Energy above the bulk and mean nearest-neighbour distance of sheets that contain chlorine

For 7 sheets that contain chlorine, the energy above the bulk and mean nearest-neighbour distance were obtained from PET-OMat-S+D3(BJ) calculations carried out with UPET, and the results are collected in the following table.

| crystal | form | energy above the bulk (J/m²) | mean nearest-neighbour distance (Å) |
|---|---|---|---|
| ScAlCl6 | single layer | 0.2 | 2.36 |
| AlCl3 | 2 layers | 0.2 | 2.33 |
| CaMg2Cl6 | single layer | 0.2 | 2.53 |
| MgZnCl4 | single layer | 0.2 | 2.48 |
| BeCl2 | 3 layers | 0.2 | 2.25 |
| AlClO | single layer | 0.2 | 2.01 |
| Sn2AsPCl2 | single layer | 0.3 | 2.42 |

The values of the mean nearest-neighbour distance and the energy above the bulk vary independently of each other in this table, as far as can be seen. Among the crystals in the table, CaMg2Cl6 has the largest mean nearest-neighbour distance, at 2.53 Å, while AlClO has the smallest, at 2.01 Å.